# Change in volume per atom, substitution energy and distance to the site's neighbours across antimony-doped crystals

For 13 antimony-doped crystals, change in volume per atom, substitution energy and distance to the site's neighbours were calculated with MACE-MPA-0 in MACE and are tabulated below.

```
crystal     crystal structure                                                               defect  change in volume (%)  substitution energy (eV)  mean distance to neighbours (Å)
ZrSO                    P2_13                                           Sb-doped, cell of 24 atoms                  2.04                       3.8                             3.09
SiC               zinc blende                                           Sb-doped, cell of 32 atoms                  2.86                       3.6                             2.10
Ge3N4                   Fd-3m                                           Sb-doped, cell of 28 atoms                  3.74                       2.8                             2.05
TaSiC2                   P3m1                                           Sb-doped, cell of 32 atoms                  1.69                       2.8                             2.20
In2CdTe4                  I-4                                           Sb-doped, cell of 35 atoms                  0.85                       1.8                             3.04
Cd2HgS3                  Imm2                                           Sb-doped, cell of 30 atoms                  2.02                       1.4                             2.77
ZnHgSe2                  P3m1                                           Sb-doped, cell of 32 atoms                  1.14                       1.4                             2.70
HfGeO4                   Cmmm  Sb-doped, −0.8% biaxial strain in the (010) plane, cell of 24 atoms                  0.89                       1.2                             2.00
Pb6Te2SeS3               P2/m                                           Sb-doped, cell of 24 atoms                  0.35                       1.0                             2.94
Cu2ZnSnSe4              I-42m                                           Sb-doped, cell of 32 atoms                  0.93                       0.9                             2.73
Si2GeSn                   R3m                                           Sb-doped, cell of 28 atoms                 -0.03                       0.2                             2.63
Al6Ge5                   R-3c                                           Sb-doped, cell of 66 atoms                  0.67                       0.0                             2.84
GeSn                      R3m                                           Sb-doped, cell of 30 atoms                  1.74                       0.0                             2.75
```

Change in volume per atom and distance to the site's neighbours show no clear relation in this table. Averaged over the 3 crystals that contain sulfur, the distance to the site's neighbours is 2.93 Å. The remaining crystals average 2.50 Å. Sb-doped ZrSO has the largest distance to the site's neighbours (3.09 Å), Sb-doped HfGeO4 the smallest (2.00 Å). All defects are neutral. Their energies are for atom exchange with the pure elements.